Table of maximum atomic spin moment, density of states near the Fermi level and surface energy for films with (100) faces that contain oxygen

Listed are 9 films with (100) faces that contain oxygen. For each, maximum atomic spin moment, density of states near the Fermi level and surface energy were calculated with PBEsol, using GPAW.

\begin{tabular}{lrrrrr}
\hline
crystal & crystal structure & film & max. spin moment of an atom (μB) & DOS within 0.2 eV of the Fermi level (states/eV per atom) & surface energy (J/m²) \\
\hline
VCuTeO(100) & P4/nmm & 5.4 Å & 2.016 & 0.472 & 0.62 \\
BaFe2S2O(100) & Pmmn & 7.7 Å & 2.910 & 0.542 & 0.50 \\
MgCuO2(100) & Pmn2\_1 & 8.3 Å & 0.370 & 0.543 & 1.07 \\
CoSb2O6(100) & P4\_2/mnm & 4.7 Å & 2.538 & 0.375 & 1.24 \\
NbVO4(100) & I-4m2 & 3.9 Å & 1.333 & 0.474 & 0.63 \\
TaCrO4(100) & Cmmm & 12.9 Å & 2.691 & 0.334 & 1.58 \\
TiVO4(100) & P-42\_1m & 4.6 Å & 0.842 & 0.376 & 0.83 \\
NbFeO4(100) & Cmmm & 9.8 Å & 3.526 & 0.474 & 1.13 \\
VO2(100) & P4\_2/mnm & 9.1 Å & 1.304 & 0.410 & 0.71 \\
\hline
\end{tabular}

There is no evident relation between maximum atomic spin moment and surface energy among these crystals. Crystals that contain vanadium (4 entries) have a mean maximum atomic spin moment of 1.374 μB, the others one of 2.407 μB.